## Survey of formation energy, minimum direct gap and density across crystals that contain calcium

For each of 8 crystals that contain calcium, the formation energy, minimum direct gap and density given in the table were obtained from HSE06 calculations carried out with the unnamed plane-wave code.

| crystal | formation energy (eV/atom) | minimum direct gap (eV) | density (g/cm³) |
|---|---|---|---|
| Ca2PN3 (Cmce) | -1.175 | 3.9 | 3.388 |
| CaTiO3 (R-3) | -3.248 | 5.5 | 3.745 |
| SrCaO2 (P4/mmm) | -2.830 | 4.9 | 4.260 |
| CaGeO3 (R-3) | -2.302 | 6.2 | 4.617 |
| CaSnO3 (R-3) | -2.298 | 5.1 | 5.145 |
| CaCu2Te2 (P-3m1) | -0.826 | 2.2 | 5.780 |
| CaWO4 (I4_1/a) | -2.667 | 5.8 | 6.055 |
| CaPbO3 (R-3) | -1.753 | 3.2 | 6.833 |

- On the whole, a larger minimum direct gap is accompanied by a lower formation energy.
- CaGeO3 and CaTiO3 go against this tendency. CaGeO3 has the larger minimum direct gap of the two (6.2 eV against 5.5 eV). Yet its formation energy is higher: -2.302 eV/atom against -3.248 eV/atom.
- A steady fall in minimum direct gap is seen when one element is exchanged for the one below it in its group: CaGeO3 6.2 eV, CaSnO3 5.1 eV, CaPbO3 3.2 eV.
- The minimum direct gap ranges from 2.2 eV for CaCu2Te2 to 6.2 eV for CaGeO3.